## Crystals that contain carbon compared by effective hole mass and effective electron mass

Using VASP at the PBE level, we computed the effective hole mass and effective electron mass of 8 crystals that contain carbon. The table collects these results. Unlike the other values, the mean atomic mass needs no calculation beyond the formula.

```
crystal           mean atomic mass (u)  hole mass (mₑ)  electron mass (mₑ)
Si3GeC2 (C222_1)                    30           0.371                 0.2
ZrSnC2 (P3m1)                       58           0.372                 0.6
NaLiC2 (Imm2)                       13           2.086                 0.8
ZrHfSi8C10 (Cm)                     31           0.735                 0.4
TiSi5C6 (P31m)                      22           1.568                 0.7
Si2SnC3 (Imm2)                      35           0.584                 0.3
GeSnC6 (P-42m)                      33           0.402                 0.5
SiC3O8 (P3m1)                       16           1.478                 0.8
```

Compare the effective electron mass with the effective hole mass: where one is larger, the other is usually larger too. Compare ZrSnC2 with ZrHfSi8C10. Although ZrSnC2 has the larger effective electron mass of the two (0.6 mₑ against 0.4 mₑ), its effective hole mass of 0.372 mₑ is smaller than the 0.735 mₑ of ZrHfSi8C10.